### Computed ionisation energy, electron affinity and surface energy across films that contain oxygen

The table below lists the ionisation energy, electron affinity and surface energy of 9 films that contain oxygen, all calculated with LDA in Quantum ESPRESSO.

```
crystal         crystal structure    film  ionisation energy (eV)  electron affinity (eV)  surface energy (J/m²)
GeO2(0001)                 P3_221   5.6 Å                   8.262                    6.15                  1.964
NbBO4(110)               I4_1/amd   4.4 Å                   8.109                    5.61                  1.815
SiO2(110)                  C222_1  12.9 Å                   7.099                    4.92                  1.871
Ga2O3(100)                   C2/m  17.7 Å                   7.304                    4.91                  0.748
TiO2(110)                I4_1/amd   4.0 Å                   6.296                    4.43                  1.840
MgZn2O3(11-20)               P3m1   8.0 Å                   5.920                    4.18                  1.347
ScAlO3(11-20)                 R3c   5.0 Å                   6.854                    2.84                  1.657
Na2SO4(010)                  Fddd  11.9 Å                   6.782                    2.19                  0.546
MgO(001)                rock salt  10.4 Å                   5.527                    1.75                  1.154
```

There is a general tendency in the table for the surface energy to increase as the electron affinity increases. You can see an exception in Ga2O3(100) and ScAlO3(11-20): Ga2O3(100) has the larger electron affinity of the two, 4.91 eV compared with 2.84 eV, and still its surface energy (0.748 J/m²) is lower than that of ScAlO3(11-20) (1.657 J/m²).